**Table of longitudinal speed of sound and transverse speed of sound for crystals that contain tantalum**

All values in the table below are results of calculations with PET-OMAD-S in UPET 0.3.1. They give the longitudinal speed of sound and transverse speed of sound of 15 crystals that contain tantalum.

| crystal | longitudinal speed of sound (km/s) | transverse speed of sound (km/s) |
|---|---|---|
| Ta3NbC4 (Pmmm) | 6.20 | 3.40 |
| HfTaN (P4/nmm) | 4.34 | 2.21 |
| Ta2SiGe (Immm) | 4.66 | 2.29 |
| TiTa2WSi4 (Pmm2) | 5.11 | 2.35 |
| Ba2YTaO6 (Fm-3m) | 5.90 | 3.33 |
| Ta3NbN4 (C2) | 6.51 | 3.81 |
| TaWMo2 (Cmm2) | 5.01 | 2.46 |
| TiTaAl2 (P4/mmm) | 5.50 | 3.05 |
| Ta2Nb2V3N7 (C2/m) | 6.46 | 3.28 |
| TaPd5 (C2/m) | 4.90 | 2.51 |
| Zr2TaC2N (P3m1) | 6.88 | 4.01 |
| TaNbWC3 (I4mm) | 6.29 | 3.36 |
| Ta4Nb2N3 (C2/m) | 5.55 | 2.97 |
| TaVWP3 (Cm) | 6.12 | 3.54 |
| TaWSi2Ge2 (Cmmm) | 5.77 | 3.50 |

The longitudinal speed of sound ranges from 4.34 km/s for HfTaN to 6.88 km/s for Zr2TaC2N. The transverse speed of sound and the longitudinal speed of sound tend to rise together across the table. An exception is TaWSi2Ge2 compared with Ta2Nb2V3N7. Although TaWSi2Ge2 has the higher transverse speed of sound, 3.50 km/s against 3.28 km/s, its longitudinal speed of sound of 5.77 km/s is lower than the 6.46 km/s of Ta2Nb2V3N7.